What you see in the table are the minimum direct gap and effective hole mass of 8 crystals that contain sulfur, calculated with r2SCAN+D3(BJ) using VASP. The crystal structures were relaxed beforehand with r2SCAN, and these calculations start from those structures. Keep in mind that the mean atomic mass comes from the formula, not from the calculations. It is worth remembering that some of these crystals exist only on paper, and calculations of this kind do not show which of them can be made.

```
crystal       structure  minimum direct gap (eV)  mean atomic mass (u)  hole mass (mₑ)
Cd5Te2SeS2          R3m                      0.4                  96.0             0.2
Cd4TeSe2S          Pmm2                      0.8                  95.9             0.3
Zn2Cd2SeS3          R3m                      1.0                  66.3             0.4
Zn5PbS6            P3m1                      1.3                  60.5             0.6
CdAg2HgAs2S6         P1                      1.7                  72.6             1.1
LuAgSeS          I4_1md                      2.2                  98.5             0.5
Ge4Se7S              C2                      2.3                  72.9             0.5
Be2SeS            I-42d                      3.3                  32.3             0.6
```

Of all the crystals here, CdAg2HgAs2S6 has the largest effective hole mass, at 1.1 mₑ, and Cd5Te2SeS2 has the smallest, at 0.2 mₑ. The effective hole mass and the minimum direct gap mostly go up together here. Where the effective hole mass is larger, the minimum direct gap is usually larger too. Zn5PbS6 and LuAgSeS go against the trend. Zn5PbS6 has the larger effective hole mass of the two (0.6 mₑ versus 0.5 mₑ), but its minimum direct gap of 1.3 eV is smaller than the 2.2 eV we get for LuAgSeS. CdAg2HgAs2S6 and Ge4Se7S break the pattern too. CdAg2HgAs2S6 has the larger effective hole mass of the two (1.1 mₑ against 0.5 mₑ), but its minimum direct gap of 1.7 eV is smaller than the 2.3 eV of Ge4Se7S.